## The maximum zone-centre phonon frequency without LO shift and transverse speed of sound of crystals of four elements

I ran SevenNet-l3i5 calculations in SevenNet 0.13.0 for 12 crystals of four elements, and the table collects the resulting maximum zone-centre phonon frequency without LO shift and transverse speed of sound.

| crystal | structure | max. phonon at Γ, no LO shift (cm⁻¹) | transverse speed of sound (km/s) |
|---|---|---|---|
| CsPbBrCl2 | P4/mmm | 105.1 | 1.4 |
| Ni6Ir2Si3Ge | Pm | 420.5 | 2.0 |
| Al3BSb3As | R3m | 449.5 | 2.4 |
| YSc2InN4 | I-4m2 | 502.7 | 4.2 |
| Ta2Nb2CrN5 | C2/m | 521.9 | 2.4 |
| MnFe2CoB2 | Cmm2 | 531.2 | 3.6 |
| Zr2HfCN2 | Immm | 572.2 | 3.8 |
| ScInCu2O4 | P-3m1 | 714.8 | 2.7 |
| Nb3VCN3 | P3m1 | 778.7 | 4.4 |
| HfTi2NbO8 | Cm | 788.3 | 2.9 |
| Na2TaNbO6 | P4/mmm | 847.9 | 4.3 |
| NaLiTa2O6 | Cmmm | 870.9 | 3.8 |

I see a general tendency for the transverse speed of sound to be higher when the maximum zone-centre phonon frequency without LO shift is higher. It is a tendency, not a law. The rule does not hold for ScInCu2O4 compared with YSc2InN4. Its maximum zone-centre phonon frequency without LO shift is higher (714.8 cm⁻¹ versus 502.7 cm⁻¹), but its transverse speed of sound is lower (2.7 km/s versus 4.2 km/s). For Nb3VCN3 and HfTi2NbO8, the maximum zone-centre phonon frequencies without LO shift of 778.7 cm⁻¹ and 788.3 cm⁻¹ are practically the same, while the transverse speeds of sound of 4.4 km/s and 2.9 km/s differ clearly.